Calculated volume per atom and maximum atomic spin moment for 16 crystals that contain nickel. Method: PBE+U. Code: VASP 6.6.1. Not computed: mean atomic mass. It is fixed by the formula.

| crystal | structure | mean atomic mass (u) | volume per atom (Å³) | max. spin moment of an atom (μB) |
|---|---|---|---|---|
| EuNi2Au4 | C2/c | 151.03 | 18.09 | 6.69 |
| VMn5Ni2O12 | C2/m | 31.75 | 10.29 | 4.07 |
| ZnCrNiO4 | Imma | 34.30 | 10.61 | 2.74 |
| Co2NiAs2O8 | P2_1/c | 34.95 | 12.22 | 2.74 |
| Co2NiO4 | Imma | 34.37 | 9.90 | 2.55 |
| Rb2NaNiF6 | Fm-3m | 36.66 | 15.50 | 2.33 |
| RbMgNiF6 | Imma | 31.38 | 15.08 | 2.33 |
| SrNi2Bi2O7 | C2 | 61.25 | 16.97 | 2.04 |
| Sr2ScNiO5 | Ima2 | 39.88 | 14.44 | 2.02 |
| LiInNiF6 | P-31c | 32.72 | 11.84 | 1.85 |
| Ca2NiWO6 | P2_1/c | 41.87 | 11.92 | 1.80 |
| CaTi4Ni3O12 | Im-3 | 29.98 | 10.47 | 1.78 |
| SrNi2O3 | Pmmn | 42.17 | 14.10 | 1.77 |
| ScNi2BiO6 | C2 | 46.73 | 11.41 | 1.77 |
| Sr5V3Ni2O14 | P-3m1 | 38.85 | 13.45 | 1.76 |
| NaLuNi6O8 | P1 | 42.38 | 10.68 | 1.67 |

In this table, maximum atomic spin moment does not track mean atomic mass in any visible way. For maximum atomic spin moment, EuNi2Au4 is at the top with 6.69 μB and NaLuNi6O8 at the bottom with 1.67 μB.